# Computed distance to the site's neighbours and change in volume per atom for tin-doped crystals

Calculations with PET-OMAD-S, carried out in UPET 0.3.1, provide the distance to the site's neighbours and change in volume per atom of the 15 tin-doped crystals listed in the table below.

\begin{tabular}{lrrrr}
\hline
crystal & crystal structure & defect & mean distance to neighbours (Å) & change in volume (\%) \\
\hline
PdPb2 & I4/mcm & Sn-doped, cell of 24 atoms & 3.368 & -0.57 \\
Mg & fcc & Sn-doped, cell of 27 atoms & 3.165 & -0.11 \\
GaIn2Sb3 & Pm & Sn-doped, cell of 24 atoms & 2.730 & 0.07 \\
Zn3P2 & Ia-3 & Sn-doped, cell of 40 atoms & 2.651 & 1.94 \\
TiNbAl2Ru4 & R-3m & Sn-doped, cell of 32 atoms & 2.649 & 0.26 \\
GaAs & Pa-3 & Sn-doped, cell of 32 atoms & 2.633 & 1.20 \\
Ga7SbAs3P3 & Imm2 & Sn-doped, cell of 28 atoms & 2.570 & 1.80 \\
GaP & R3m & Sn-doped, +1.6\% biaxial strain in the (111) plane, cell of 32 atoms & 2.527 & 0.69 \\
Ti2AlN & P6\_3/mmc & Sn-doped, cell of 32 atoms & 2.484 & 1.92 \\
Cu3SbS4 & I-42m & Sn-doped, cell of 32 atoms & 2.441 & -0.32 \\
CoNi3Si8 & Pm-3m & Sn-doped, cell of 24 atoms & 2.438 & 3.43 \\
RuBiO3 & R3c & Sn-doped, cell of 30 atoms & 2.295 & -1.21 \\
PbO2 & Pnma & Sn-doped, cell of 24 atoms & 2.174 & -1.64 \\
Sc2GaInN4 & P3m1 & Sn-doped, cell of 32 atoms & 2.117 & 1.50 \\
GaN & wurtzite & Sn-doped, cell of 36 atoms & 2.057 & 1.87 \\
\hline
\end{tabular}

The distance to the site's neighbours does not appear to follow the change in volume per atom in any consistent way across this set of crystals. Of the crystals in the table, Sn-doped PdPb2 has the largest distance to the site's neighbours (3.368 Å) and Sn-doped GaN the smallest (2.057 Å).